Crystals of four elements: volume per atom, minimum optical phonon frequency and maximum zone-centre phonon frequency without LO shift

Listed below are the volume per atom, minimum optical phonon frequency and maximum zone-centre phonon frequency without LO shift of 15 crystals of four elements, as calculated with PET-MAD-S 1.6+D3(BJ) in UPET. Mean atomic masses are derived from the formulas and do not come from the calculations.

| crystal | structure | volume per atom (Å³) | min. optical phonon at Γ (cm⁻¹) | max. phonon at Γ, no LO shift (cm⁻¹) | mean atomic mass (u) |
|---|---|---|---|---|---|
| LuAuH2F2 | R3m | 14.5 | -471.4 | 1576.5 | 68.7 |
| Na2MoSnO6 | R-3 | 11.5 | 66.0 | 893.6 | 35.7 |
| Al2GaBN4 | I-42m | 9.2 | 272.2 | 805.5 | 23.8 |
| YScAlN3 | I4mm | 11.7 | -235.4 | 778.5 | 33.8 |
| Be2Cd2SeS3 | Pmm2 | 19.7 | 34.0 | 577.5 | 52.2 |
| W2Mo2Te5S3 | Pm | 23.1 | 15.4 | 375.9 | 107.8 |
| Hf4PtSe2S8 | Cm | 22.4 | 40.0 | 330.0 | 88.2 |
| WMoTeSe3 | Pmc2_1 | 21.9 | 20.8 | 326.5 | 107.4 |
| In3SbAsP | Cm | 29.0 | 48.4 | 310.5 | 95.4 |
| Zn3HgSe2S2 | Pmm2 | 22.3 | 20.1 | 304.7 | 77.3 |
| GaTlTeSe | P-6m2 | 30.5 | 15.6 | 288.1 | 120.2 |
| CsNa2CuSe2 | P4mm | 30.0 | -52.7 | 262.7 | 66.7 |
| Bi6Te3Se4S2 | P-1 | 30.1 | 42.5 | 223.6 | 134.4 |
| BiAsTeSe2 | R3m | 27.5 | 43.8 | 212.9 | 113.9 |
| BiSb3Te3Se3 | R3m | 30.3 | 17.9 | 194.2 | 119.4 |

On the whole, maximum zone-centre phonon frequency without LO shift and volume per atom move in opposite directions: where the maximum zone-centre phonon frequency without LO shift is higher, the volume per atom tends to be smaller. Against this tendency, GaTlTeSe has a higher maximum zone-centre phonon frequency without LO shift than BiAsTeSe2 (288.1 cm⁻¹ against 212.9 cm⁻¹) but a larger volume per atom (30.5 Å³ against 27.5 Å³). In the comparison of LuAuH2F2 with Al2GaBN4, the tendency breaks down as well. The maximum zone-centre phonon frequency without LO shift is higher for LuAuH2F2 (1576.5 cm⁻¹) than for Al2GaBN4 (805.5 cm⁻¹), but the volume per atom of LuAuH2F2, 14.5 Å³, is larger than the 9.2 Å³ found for Al2GaBN4. Averaged over the 9 crystals that contain selenium, the maximum zone-centre phonon frequency without LO shift is 302.2 cm⁻¹, against 790.1 cm⁻¹ for the rest. Of all entries, LuAuH2F2 has the highest maximum zone-centre phonon frequency without LO shift (1576.5 cm⁻¹) and BiSb3Te3Se3 the lowest (194.2 cm⁻¹). In the phonon table, negative frequencies stand for imaginary ones. An imaginary frequency means the structure is not stable in this form.